Maximum shift of a host atom, defect formation energy and density of states near the Fermi level across a set of aluminium vacancies

This table collects calculated values for 15 aluminium vacancies. The properties shown are maximum shift of a host atom, defect formation energy and density of states near the Fermi level, and every value comes from PBE calculations in VASP.

| crystal | crystal structure | defect | max. shift of a host atom (Å) | defect formation energy (eV) | DOS within 0.4 eV of the Fermi level (states/eV per atom) |
|---|---|---|---|---|---|
| Al5GaAs5P | P3m1 | Al vacancy (site 5 of 5), cell of 35 atoms | 1.597 | 1.26 | 0.4 |
| AlGa2Sb2P | P3m1 | Al vacancy, cell of 23 atoms | 0.287 | 2.40 | 0.3 |
| Al12CoRu | Amm2 | Al vacancy (next to 10 Al and 1 Ru), cell of 27 atoms | 0.261 | 0.11 | 0.3 |
| GaAl3As4 | P2/m | Al vacancy (site 1 of 3), cell of 31 atoms | 0.176 | 1.53 | 0.4 |
| Al5W | P6_322 | Al vacancy (site 2 of 3), cell of 35 atoms | 0.146 | 1.98 | 0.3 |
| La2AlCo2As | P4mm | Al vacancy, cell of 23 atoms | 0.146 | 2.44 | 0.9 |
| Al4CuIrRu2 | Pmmm | Al vacancy (next to 4 Cu and 4 Ru), cell of 31 atoms | 0.146 | 2.29 | 0.3 |
| Al2Rh | P4/mmm | Al vacancy, cell of 23 atoms | 0.132 | 1.59 | 0.4 |
| ZnAl6 | R-3m | Al vacancy (site 2 of 3), cell of 27 atoms | 0.075 | 0.83 | 0.4 |
| TiAl2 | Cmmm | Al vacancy (site 3 of 3), cell of 35 atoms | 0.062 | 1.76 | 0.6 |
| TaNbAl6 | P4/mmm | Al vacancy (next to 8 Al and 4 Ta), cell of 31 atoms | 0.060 | 2.08 | 0.3 |
| Ta2Al5Ag | P4/mmm | Al vacancy (next to 8 Al and 4 Ta), cell of 31 atoms | 0.060 | 2.80 | 0.7 |
| AlPt3 | I4/mcm | Al vacancy, cell of 31 atoms | 0.055 | 0.96 | 0.6 |
| Al4Ni | R-3m | Al vacancy (3-fold site), cell of 34 atoms | 0.053 | 1.49 | 0.4 |
| AlMo6Si | Pm-3 | Al vacancy, cell of 31 atoms | 0.049 | 3.41 | 0.5 |

In this table, the maximum shift of a host atom and the defect formation energy do not seem to be related in any clear way. We treat the defects as neutral, and we give their energies for an exchange of atoms with the pure elements.